We report mean nearest-neighbour distance, density and minimum optical phonon frequency of 10 crystals of space group I4/mmm that contain nitrogen, all computed with PBEsol using the unnamed code.

```
crystal	mean nearest-neighbour distance (Å)	density (g/cm³)	min. optical phonon at Γ (cm⁻¹)
Hf4CN2	2.2269	13.4	128.7
Sc2Ga2As3N	2.3411	5.6	-172.3
Th2SbN2	2.5760	9.3	68.6
Ta2Nb3CN4	2.1663	11.1	62.6
YSc2BN4	1.8736	4.5	-509.1
Zr3C2N	2.3075	6.9	185.7
YSc2GaN4	2.1728	5.4	-153.7
YSc2InN4	2.3010	5.9	106.3
YSc2AlN4	2.1401	4.8	-223.8
NbRu2N3	2.0913	9.4	-225.6
```

A higher minimum optical phonon frequency tends to go with a larger mean nearest-neighbour distance. Hf4CN2 and Sc2Ga2As3N run against this trend. The minimum optical phonon frequency of Hf4CN2 is higher (128.7 cm⁻¹ against -172.3 cm⁻¹), but its mean nearest-neighbour distance is smaller (2.2269 Å against 2.3411 Å). The minimum optical phonon frequency is highest for Zr3C2N, at 185.7 cm⁻¹, and lowest for YSc2BN4, at -509.1 cm⁻¹. Negative entries in the phonon table denote imaginary frequencies and indicate that the structure is unstable in this form. Calculations of this kind cannot confirm that every crystal here can be made. Some exist only on paper.